Below are minimum direct gap and effective electron mass of 10 crystals of space group Amm2, calculated with r2SCAN using the unnamed plane-wave code. All structures had been relaxed with PBE before these runs. Mean atomic mass comes straight from the formula, not from the calculations.

```
crystal    minimum direct gap (eV)  electron mass (mₑ)  mean atomic mass (u)
Cs5LiS6                      1.704               0.906                 71.99
SrSc4PbO8                    3.248               0.903                 43.05
SrY4PbO8                     3.653               0.836                 55.60
Zr2HfSiO8                    4.175               0.831                 43.08
Rb5LiS6                      1.810               0.738                 52.22
K5LiS6                       2.042               0.557                 32.90
SrPbBi4O8                    1.711               0.552                 89.91
CsK5S6                       2.001               0.537                 43.40
RbK5S6                       2.046               0.525                 39.44
YTaPb2O6                     3.576               0.451                 78.03
```

Sorting by the effective electron mass does not sort the minimum direct gap in any clear way. The effective electron mass averages 0.540 mₑ over the 3 crystals that contain potassium and 0.745 mₑ over the rest. Cs5LiS6 tops the table in effective electron mass with 0.906 mₑ, while YTaPb2O6 sits at the bottom with 0.451 mₑ.